# Computed surface energy, density of states near the Fermi level and work function for films with (110) faces that contain palladium

The table lists the calculated surface energy, density of states near the Fermi level and work function of 17 films with (110) faces that contain palladium. All values were obtained with PBEsol in VASP.

```json
[
  {"crystal": "BaZnPdSb2(110)", "crystal structure": "P4/nmm", "film": "9.5 Å", "surface energy (J/m²)": 0.71, "DOS within 0.2 eV of the Fermi level (states/eV per atom)": 0.43, "work function (eV)": 3.65},
  {"crystal": "LiPd2Bi(110)", "crystal structure": "Heusler", "film": "4.6 Å", "surface energy (J/m²)": 0.67, "DOS within 0.2 eV of the Fermi level (states/eV per atom)": 0.41, "work function (eV)": 3.73},
  {"crystal": "LiPd(110)", "crystal structure": "CsCl type", "film": "6.2 Å", "surface energy (J/m²)": 1.21, "DOS within 0.2 eV of the Fermi level (states/eV per atom)": 0.39, "work function (eV)": 4.03},
  {"crystal": "LiPd2Ge(110)", "crystal structure": "Heusler", "film": "8.5 Å", "surface energy (J/m²)": 1.01, "DOS within 0.2 eV of the Fermi level (states/eV per atom)": 0.39, "work function (eV)": 4.30},
  {"crystal": "Mn2NiPd(110)", "crystal structure": "P4/mmm", "film": "8.1 Å", "surface energy (J/m²)": 1.85, "DOS within 0.2 eV of the Fermi level (states/eV per atom)": 0.57, "work function (eV)": 4.62},
  {"crystal": "MnFeNiPd(110)", "crystal structure": "Pmm2", "film": "6.4 Å", "surface energy (J/m²)": 1.93, "DOS within 0.2 eV of the Fermi level (states/eV per atom)": 0.88, "work function (eV)": 4.73},
  {"crystal": "Mn2CoPd(110)", "crystal structure": "P4/mmm", "film": "4.1 Å", "surface energy (J/m²)": 2.13, "DOS within 0.2 eV of the Fermi level (states/eV per atom)": 1.13, "work function (eV)": 4.74},
  {"crystal": "AlPd(110)", "crystal structure": "CsCl type", "film": "6.5 Å", "surface energy (J/m²)": 1.41, "DOS within 0.2 eV of the Fermi level (states/eV per atom)": 0.41, "work function (eV)": 4.77},
  {"crystal": "FeCoPd(110)", "crystal structure": "I4mm", "film": "3.9 Å", "surface energy (J/m²)": 2.19, "DOS within 0.2 eV of the Fermi level (states/eV per atom)": 1.18, "work function (eV)": 4.83},
  {"crystal": "Co3Pd2(110)", "crystal structure": "I4/mmm", "film": "5.5 Å", "surface energy (J/m²)": 2.27, "DOS within 0.2 eV of the Fermi level (states/eV per atom)": 1.22, "work function (eV)": 4.88},
  {"crystal": "Zn2PdPt(110)", "crystal structure": "Pmmm", "film": "6.6 Å", "surface energy (J/m²)": 1.48, "DOS within 0.2 eV of the Fermi level (states/eV per atom)": 0.35, "work function (eV)": 4.97},
  {"crystal": "Pd8Mo(110)", "crystal structure": "I4/mmm", "film": "5.8 Å", "surface energy (J/m²)": 1.76, "DOS within 0.2 eV of the Fermi level (states/eV per atom)": 0.86, "work function (eV)": 4.97},
  {"crystal": "Pd(110)", "crystal structure": "fcc", "film": "16.4 Å", "surface energy (J/m²)": 2.08, "DOS within 0.2 eV of the Fermi level (states/eV per atom)": 2.20, "work function (eV)": 4.97},
  {"crystal": "PdSe2(110)", "crystal structure": "Pa-3", "film": "6.7 Å", "surface energy (J/m²)": 0.68, "DOS within 0.2 eV of the Fermi level (states/eV per atom)": 0.58, "work function (eV)": 5.00},
  {"crystal": "NiPd(110)", "crystal structure": "P4/mmm", "film": "3.8 Å", "surface energy (J/m²)": 2.07, "DOS within 0.2 eV of the Fermi level (states/eV per atom)": 1.67, "work function (eV)": 5.13},
  {"crystal": "CoPd(110)", "crystal structure": "Pmmm", "film": "6.4 Å", "surface energy (J/m²)": 1.90, "DOS within 0.2 eV of the Fermi level (states/eV per atom)": 1.15, "work function (eV)": 5.16},
  {"crystal": "PdPt(110)", "crystal structure": "P4/mmm", "film": "17.5 Å", "surface energy (J/m²)": 2.09, "DOS within 0.2 eV of the Fermi level (states/eV per atom)": 1.84, "work function (eV)": 5.49}
]
```

The densities of states near the Fermi level and surface energies in the table are broadly correlated: crystals with a higher density of states near the Fermi level mostly show a higher surface energy. An exception to this trend is PdSe2(110): its density of states near the Fermi level is higher than that of Zn2PdPt(110) (0.58 states/eV per atom vs 0.35 states/eV per atom), yet its surface energy is lower (0.68 J/m² vs 1.48 J/m²).

Pd(110) and FeCoPd(110) constitute a further exception. The density of states near the Fermi level of Pd(110) (2.20 states/eV per atom) is higher than that of FeCoPd(110) (1.18 states/eV per atom), but its surface energy (2.08 J/m²) is lower than that of FeCoPd(110) (2.19 J/m²). Although the densities of states near the Fermi level of Mn2NiPd(110) and PdSe2(110) are almost equal, at 0.57 states/eV per atom and 0.58 states/eV per atom, their surface energies are clearly different, at 1.85 J/m² and 0.68 J/m². With 2.27 J/m², Co3Pd2(110) has the highest surface energy of all crystals in the table, whereas the surface energy of LiPd2Bi(110) is lowest, at 0.67 J/m². A mean surface energy of 0.96 J/m² is obtained for the 3 crystals that contain lithium, compared with 1.75 J/m² for the rest.